Below you'll find 9 crystals that contain bismuth with their minimum direct gap, effective electron mass and formation energy. These are calculated values. The method was r2SCAN, run in VASP.

| crystal | structure | minimum direct gap (eV) | electron mass (mₑ) | formation energy (eV/atom) |
|---|---|---|---|---|
| NaBiO3 | R3c | 0.78 | 0.7 | -1.27 |
| CuBiO2 | Immm | 0.91 | 0.4 | -0.95 |
| CuBiCl4 | R-3m | 1.04 | 1.0 | -0.73 |
| NaBiTe2 | Fdd2 | 1.21 | 0.2 | -0.62 |
| AlBiO3 | P-3m1 | 2.06 | 0.4 | -1.79 |
| AlBiO3 | cubic perovskite | 2.43 | 0.2 | -2.25 |
| ScAl2BiO6 | P-3m1 | 2.94 | 0.5 | -2.83 |
| NaZr2BiO6 | P4mm | 3.31 | 1.0 | -2.81 |
| KSn2BiO6 | P4/mmm | 3.36 | 0.4 | -1.68 |

The highest formation energy belongs to NaBiTe2, with -0.62 eV/atom. The lowest belongs to ScAl2BiO6, with -2.83 eV/atom. Minimum direct gap and formation energy mostly move in opposite directions. Where the minimum direct gap is larger, the formation energy is usually lower. NaBiTe2 is one case that doesn't fit. Its minimum direct gap of 1.21 eV is larger than the 0.78 eV of NaBiO3. Its formation energy of -0.62 eV/atom is higher than the -1.27 eV/atom of NaBiO3. KSn2BiO6 and AlBiO3 (cubic perovskite) also go against the tendency. With 3.36 eV against 2.43 eV, KSn2BiO6 has the larger minimum direct gap. Its formation energy of -1.68 eV/atom is still higher than the -2.25 eV/atom of AlBiO3 (cubic perovskite). With 3.31 eV and 3.36 eV, NaZr2BiO6 and KSn2BiO6 are close in minimum direct gap. In formation energy they are not, at -2.81 eV/atom against -1.68 eV/atom.